The table lists the volume per atom, formation energy, density and effective hole mass of 15 crystals that contain lanthanum, calculated with PBEsol in Quantum ESPRESSO 7.5. These calculations leave open whether all the crystals can be made, and a number of them exist only on paper.

| crystal | volume per atom (Å³) | formation energy (eV/atom) | density (g/cm³) | hole mass (mₑ) |
|---|---|---|---|---|
| LaScHf2O7 (C2) | 15.520 | −3.50 | 6.35 | 1.6 |
| La2YSc3O9 (P3m1) | 12.934 | −3.43 | 5.53 | 3.6 |
| LaScO3 (P3m1) | 13.571 | −3.42 | 5.67 | 2.0 |
| La2MgHfO6 (R-3) | 12.815 | −3.41 | 7.47 | 1.1 |
| LaYTa2O8 (P2) | 12.838 | −3.32 | 7.74 | 2.1 |
| LaScAl2O6 (I-42m) | 10.066 | −3.29 | 5.51 | 1.0 |
| LaSc3B4O12 (R32) | 11.030 | −3.13 | 3.83 | 1.6 |
| LaIO (P4/nmm) | 26.008 | −2.95 | 6.00 | 0.7 |
| LaTiAlPbO6 (P4_2/mmc) | 11.419 | −2.87 | 7.52 | 0.9 |
| LaB2ClO4 (P-1) | 13.311 | −2.79 | 4.05 | 2.3 |
| KLaHf2S6 (P4/mmm) | 23.668 | −1.65 | 5.10 | 0.7 |
| LaYAl2S6 (R32) | 19.478 | −1.55 | 4.04 | 0.4 |
| La4Cu2AgAuSe8 (P2) | 23.358 | −1.30 | 7.20 | 0.8 |
| Li4LaNbN4 (P2/m) | 11.105 | −0.93 | 4.72 | 0.5 |
| NaLaCd4P4 (P2/m) | 22.303 | −0.49 | 5.48 | 0.2 |

No crystal here exceeds La2YSc3O9 in effective hole mass, and none falls below NaLaCd4P4. On the whole, a higher formation energy goes with a smaller effective hole mass. LaB2ClO4 and La2MgHfO6 depart from this pattern. The formation energy is higher for LaB2ClO4 (−2.79 eV/atom) than for La2MgHfO6 (−3.41 eV/atom), yet the effective hole mass of LaB2ClO4, at 2.3 mₑ, is larger than the 1.1 mₑ found for La2MgHfO6.